## Computed mean nearest-neighbour distance, surface energy, density of states near the Fermi level and work function of films that contain tin

This entry collects the mean nearest-neighbour distance, surface energy, density of states near the Fermi level and work function of 17 films that contain tin. All values come from PBEsol calculations run in VASP 6.6.1.

```
crystal          crystal structure    film  mean nearest-neighbour distance (Å)  surface energy (J/m²)  DOS within 0.2 eV of the Fermi level (states/eV per atom)  work function (eV)
Ti2SnBrN3(110)              P4/mmm   8.6 Å                               2.0890                  −0.17                                                       0.29                 4.4
Mg2Sn(110)            antifluorite   7.1 Å                               2.8912                   0.72                                                       0.25                 4.2
NiCuAgSn(100)               Pmn2_1   6.5 Å                               2.6081                   1.16                                                       0.55                 4.6
Ag2PdSn(100)                  Pmmn   4.7 Å                               2.7014                   0.93                                                       0.54                 4.4
MnCoSn2(110)               Heusler   8.9 Å                               2.6561                   0.45                                                       0.67                 4.3
CuSn(11-20)              NiAs type   8.2 Å                               2.5806                   1.00                                                       0.44                 4.6
CoSn2(101)                  I4/mcm   8.2 Å                               2.5795                   0.93                                                       0.70                 4.4
InAgSn(11-20)                 P3m1   3.5 Å                               2.7236                   0.65                                                       0.82                 4.4
SnPb(001)                     Pmma  13.4 Å                               2.8909                   0.67                                                       0.71                 4.2
Y2AlSi2Sn(010)                C2/m   8.3 Å                               2.7233                   1.05                                                       0.44                 3.7
Cu2AgAuSn2(100)               I4mm   4.1 Å                               2.5664                   0.93                                                       0.43                 4.3
ZnNiSn2(10-10)               P-3m1   3.6 Å                               2.5145                   0.89                                                       0.68                 4.3
Au2SnTe3(100)                 Imm2   4.6 Å                               2.6569                   0.23                                                       0.32                 4.8
LiInSn(110)           half-Heusler   7.1 Å                               2.8805                   0.55                                                       0.21                 4.2
Si4SnC(100)                   Imm2   5.4 Å                               2.1382                   0.98                                                       0.38                 4.9
Cu3Sn(0001)               P6_3/mmc   8.5 Å                               2.6005                   1.11                                                       0.28                 4.5
NiAuSn(001)                 I4/mmm  18.8 Å                               2.6557                   0.81                                                       0.69                 4.5
```

Of the crystals in the table, InAgSn(11-20) has the highest density of states near the Fermi level, at 0.82 states/eV per atom, and LiInSn(110) has the lowest, at 0.21 states/eV per atom. Across these crystals, knowing the density of states near the Fermi level says little about the mean nearest-neighbour distance. Taking only the 3 crystals that contain nickel, the density of states near the Fermi level averages 0.64 states/eV per atom, whereas the others average 0.46 states/eV per atom.